We calculate mean nearest-neighbour distance, density and minimum direct gap for 9 crystals that contain sulfur with rev-vdW-DF2, running VASP 6.6.1, and list the results below. We take the mean atomic mass from the formula, not from the calculations.

```
crystal	structure	mean atomic mass (u)	mean nearest-neighbour distance (Å)	density (g/cm³)	minimum direct gap (eV)
Sb2S3	R-3m	67.9	2.73	4.647	0.25
W4TeSe5S2	P3m1	110.2	2.53	8.941	0.48
Bi6Te3Se4S2	Cm	134.4	2.92	7.387	0.70
W2Se3S	P-6m2	106.1	2.51	8.847	0.73
W2Mo2Te7S	Pm	123.7	2.65	8.358	0.78
PtSn2Se5S	Cm	95.5	2.59	6.400	0.83
Zn2TeS	P-4m2	72.6	2.45	5.000	0.84
PtSnS4	P3m1	73.7	2.49	5.798	1.40
BePbSeS	P6_3mc	81.8	2.38	6.082	1.58
```

BePbSeS has the largest minimum direct gap in the table, at 1.58 eV, and Sb2S3 the smallest, at 0.25 eV. The mean nearest-neighbour distance and the minimum direct gap tend to move in opposite directions: a larger mean nearest-neighbour distance usually comes with a smaller minimum direct gap.

Not every pair follows the pattern. For W2Mo2Te7S and W4TeSe5S2, the mean nearest-neighbour distances are 2.65 Å and 2.53 Å, so W2Mo2Te7S has the larger mean nearest-neighbour distance, yet the minimum direct gaps are 0.78 eV and 0.48 eV, and the minimum direct gap of W2Mo2Te7S is the larger one. A close match in mean nearest-neighbour distance (2.51 Å for W2Se3S, 2.49 Å for PtSnS4) goes with a clear difference in minimum direct gap (0.73 eV against 1.40 eV). Some of these crystals exist only on paper, and calculations like these do not show which of them can be made.